### Results for crystals of two elements: density and mean nearest-neighbour distance

The following table gives the density and mean nearest-neighbour distance for 20 crystals of two elements. The values are results of SevenNet-l3i5 calculations run in SevenNet 0.13.0.

\begin{tabular}{lrrr}
\hline
crystal & structure & density (g/cm³) & mean nearest-neighbour distance (Å) \\
\hline
CrC & WC type & 6.38 & 2.0406 \\
MoN & P6\_3/mmc & 8.94 & 2.1743 \\
Ta8C5 & R-3m & 14.48 & 2.1947 \\
GaP & wurtzite & 4.00 & 2.3830 \\
Si2Ge & C2/m & 3.32 & 2.3860 \\
CoGe & C2/m & 8.14 & 2.4017 \\
Si7Sn & P-43m & 2.97 & 2.4082 \\
MnFe6 & C2/m & 8.57 & 2.4139 \\
SiSn & P-6m2 & 4.33 & 2.5108 \\
AgF & rock salt & 6.64 & 2.5125 \\
ZnNi & P4/mmm & 8.53 & 2.5285 \\
AlMo3 & Immm & 8.37 & 2.7106 \\
TiMo6 & Fmmm & 9.27 & 2.7189 \\
TaNb & R-3m & 12.07 & 2.8614 \\
Y3Al2 & P4\_2/mnm & 4.09 & 3.0110 \\
NaBr & rock salt & 3.10 & 3.0200 \\
CaSn & Cmcm & 4.28 & 3.1063 \\
InBi & C2/m & 8.57 & 3.1571 \\
Li2La & cubic Laves & 3.22 & 3.2047 \\
Ba2Si & antifluorite & 3.82 & 3.4965 \\
\hline
\end{tabular}

The density ranges from 2.97 g/cm³ for Si7Sn to 14.48 g/cm³ for Ta8C5. No clear relation between density and mean nearest-neighbour distance can be seen in this table. Averaged over the 4 crystals that contain silicon, the density is 3.61 g/cm³. The average for the other crystals is 7.42 g/cm³. With a density of 4.33 g/cm³, SiSn is nearly matched by CaSn (4.28 g/cm³) in this respect, yet the mean nearest-neighbour distance differs markedly, being 2.5108 Å for SiSn and 3.1063 Å for CaSn.